**Table of effective hole mass, formation energy and effective electron mass for crystals of space group Pmm2**

In this exercise we look at 9 crystals of space group Pmm2. Their effective hole mass, formation energy and effective electron mass were calculated with PBEsol, using GPAW 26.7.0, and are listed in the table. Unlike the other columns, the mean atomic mass is not calculated but taken from the formula.

\begin{tabular}{lrrrr}
\hline
crystal & hole mass (mₑ) & formation energy (eV/atom) & mean atomic mass (u) & electron mass (mₑ) \\
\hline
CsGeI2Cl & 0.091 & -1.1609 & 98.96 & 0.11 \\
Cd3TeSeS & 0.142 & -0.5095 & 95.98 & 0.06 \\
Al3GaSbAs3 & 0.173 & -0.2992 & 62.15 & 0.11 \\
HfSnPb2O6 & 0.635 & -2.0087 & 80.76 & 0.34 \\
ScTaGe2O6 & 0.638 & -2.2526 & 46.72 & 0.45 \\
CaHfSnPbO6 & 0.726 & -2.3830 & 64.05 & 0.63 \\
Rb2Li2SeS & 1.026 & -1.2105 & 49.31 & 0.28 \\
YAgSO & 1.040 & -1.6755 & 61.21 & 0.58 \\
HfSi2GeO8 & 1.582 & -2.5413 & 36.27 & 0.41 \\
\hline
\end{tabular}

Of all the crystals listed, CaHfSnPbO6 has the largest effective electron mass (0.63 mₑ) and Cd3TeSeS the smallest (0.06 mₑ). A larger effective electron mass mostly goes with a lower formation energy in this table. Compare YAgSO with HfSi2GeO8. The effective electron mass of YAgSO is larger (0.58 mₑ against 0.41 mₑ), while its formation energy is higher (-1.6755 eV/atom against -2.5413 eV/atom).